**Mean nearest-neighbour distance and density of crystals that contain platinum**

For 13 crystals that contain platinum, mean nearest-neighbour distance and density as calculated with PW91 using Quantum ESPRESSO 7.5. Mean atomic mass follows from the formula, not from the calculations.

| crystal | mean nearest-neighbour distance (Å) | density (g/cm³) | mean atomic mass (u) |
|---|---|---|---|
| AlPt (P2_13) | 2.622 | 12.4 | 111 |
| AgPt (P4/mmm) | 2.792 | 15.2 | 151 |
| PtGe (P2_13) | 2.591 | 13.2 | 134 |
| InPt (CsCl type) | 2.871 | 14.1 | 155 |
| CuPt3 (Pmmm) | 2.709 | 18.2 | 162 |
| AuPt (WC type) | 2.823 | 19.5 | 196 |
| PtS2 (Pa-3) | 2.425 | 8.4 | 86 |
| PtSi (P2_13) | 2.464 | 12.1 | 112 |
| YPtBi (half-Heusler) | 2.922 | 10.7 | 164 |
| Pt3Sn (Cu3Au type) | 2.873 | 17.4 | 176 |
| AuPt (CsCl type) | 2.792 | 19.4 | 196 |
| PtS (P4_2/mmc) | 2.335 | 9.9 | 114 |
| CaPt5 (P6/mmm) | 2.765 | 15.2 | 169 |

The largest mean nearest-neighbour distance belongs to YPtBi at 2.922 Å, the smallest mean nearest-neighbour distance to PtS at 2.335 Å. Where mean nearest-neighbour distance is larger, mean atomic mass is mostly higher as well. An exception is YPtBi: its mean nearest-neighbour distance is larger than that of AuPt (CsCl type) (2.922 Å against 2.792 Å), yet its mean atomic mass is lower (164 u against 196 u). The same holds for InPt against CaPt5, where the mean nearest-neighbour distance is larger for InPt (2.871 Å against 2.765 Å) while the mean atomic mass is lower (155 u against 169 u).